# Effective hole mass, effective electron mass and band gap across crystals of four elements

Listed are 10 crystals of four elements with their effective hole mass, effective electron mass and band gap, as calculated with LDA in GPAW 26.7.0 with local orbitals. The crystal structures were relaxed beforehand with r2SCAN+D3(BJ).

```
crystal            hole mass (mₑ)  electron mass (mₑ)  band gap (eV)
Ga3SbTe4Se2 (Pm)             0.40                0.36           0.35
GaIn3Se3S (Cm)               0.17                0.10           0.37
GaIn3Se2S2 (Pm)              0.17                0.10           0.44
Sc3SbTe4Se2 (Pm)             0.56                0.66           0.52
Sc4Bi2Te8Se (Cm)             0.46                0.55           0.64
Zr2Sn2SeS7 (P3m1)            0.56                0.56           0.66
Hf2Sn2SeS7 (P3m1)            0.53                0.49           0.66
WMoTe2S2 (Cm)                1.38                0.55           0.84
Ge3SnSe4S4 (P1)              0.52                0.60           1.34
GeSn3Se4S4 (P1)              0.55                0.25           1.35
```

A larger effective electron mass generally goes with a larger effective hole mass in this set. One exception is Sc4Bi2Te8Se compared with GeSn3Se4S4: its effective electron mass is larger (0.55 mₑ against 0.25 mₑ), but its effective hole mass is smaller (0.46 mₑ against 0.55 mₑ). The 3 crystals that contain gallium have a mean effective electron mass of 0.19 mₑ, the others one of 0.52 mₑ.